Summary of distance to the site's neighbours and change in volume per atom for point defects in crystals that contain iron

For 14 point defects in crystals that contain iron, the distance to the site's neighbours and change in volume per atom were calculated in MACE with MACE-MPA-0, and the table collects the results.

| crystal | crystal structure | defect | mean distance to neighbours (Å) | change in volume (%) |
|---|---|---|---|---|
| AlFe2B2 | Cmmm | 10% C | 1.67 | -0.52 |
| GaFeSb2O6 | R3 | Ge-doped, cell of 30 atoms | 1.91 | -0.70 |
| KFeS2 | C2/c | Se-doped, cell of 32 atoms | 2.30 | 0.85 |
| Fe2SiGe | P-6m2 | Ga-doped, cell of 36 atoms | 2.45 | 0.87 |
| Fe3Co3Si2 | R3m | 12.5% As | 2.46 | 0.66 |
| GaFeCo2 | Heusler | Ge-doped, cell of 32 atoms | 2.46 | -0.03 |
| Fe2Co3 | I4/mmm | 10% Zn | 2.51 | 0.35 |
| MnFeNi5Pt | P4/mmm | 10% Li | 2.58 | 0.93 |
| FeSe2 | Pnnm | I-doped, cell of 24 atoms | 2.58 | 3.56 |
| GaFe3 | P6_3/mmc | Ni-doped, cell of 24 atoms | 2.58 | -0.02 |
| FeCo | CsCl type | Cd-doped, cell of 32 atoms | 2.60 | 2.21 |
| InFe2Sb | P-6m2 | 16.7% P | 2.63 | -1.36 |
| Fe | I4/mmm | 6.25% Ni, +3% biaxial strain in the (001) plane | 2.67 | -0.32 |
| TaFe2 | cubic Laves | V-doped, cell of 24 atoms | 2.83 | -0.98 |

The smallest change in volume per atom in the table belonged to InFe2Sb with 16.7% P (-1.36 %), the largest to I-doped FeSe2 (3.56 %). Across the table, the distance to the site's neighbours gave no clear indication of the change in volume per atom.